Table of band gaps for crystals that contain tin

For 11 crystals that contain tin, the band gaps were calculated with rSCAN in GPAW 26.7.0 and are given in the table. The geometries come from a prior relaxation with PBE. Mean atomic mass comes from the formula alone, not from the calculations.

<table>
<tr><th>crystal</th><th>structure</th><th>band gap (eV)</th><th>mean atomic mass (u)</th></tr>
<tr><td>Ge7Sn</td><td>Cm</td><td>0.00</td><td>78.4</td></tr>
<tr><td>SiGeSn2</td><td>Pmm2</td><td>0.00</td><td>84.5</td></tr>
<tr><td>SnO2</td><td>fluorite</td><td>0.36</td><td>50.2</td></tr>
<tr><td>Cs2RbSn3Br9</td><td>P-3m1</td><td>0.80</td><td>95.1</td></tr>
<tr><td>CsRb2Sn3Br9</td><td>P-3m1</td><td>0.80</td><td>91.9</td></tr>
<tr><td>Cs2SnPbICl5</td><td>Pmmm</td><td>1.42</td><td>89.6</td></tr>
<tr><td>Cs2SnICl5</td><td>I4mm</td><td>2.01</td><td>76.5</td></tr>
<tr><td>CdSnF4</td><td>R-3m</td><td>2.45</td><td>51.2</td></tr>
<tr><td>HfSi2SnO8</td><td>Immm</td><td>3.01</td><td>40.1</td></tr>
<tr><td>KScHfSnO6</td><td>Pm</td><td>3.10</td><td>47.7</td></tr>
<tr><td>Si3SnO8</td><td>C2</td><td>4.07</td><td>27.6</td></tr>
</table>

On the whole, as band gap rises, mean atomic mass falls, with some departures. The tendency fails for Cs2RbSn3Br9 and Ge7Sn. Although Cs2RbSn3Br9 has the larger band gap (0.80 eV against 0.00 eV), its mean atomic mass is higher (95.1 u against 78.4 u). Cs2SnPbICl5 and SnO2 also break the trend. Cs2SnPbICl5 has the larger band gap, 1.42 eV against 0.36 eV, yet its mean atomic mass is higher than that of SnO2, 89.6 u against 50.2 u. Whether each of these crystals can be made is not shown by such calculations. Some of them exist only on paper.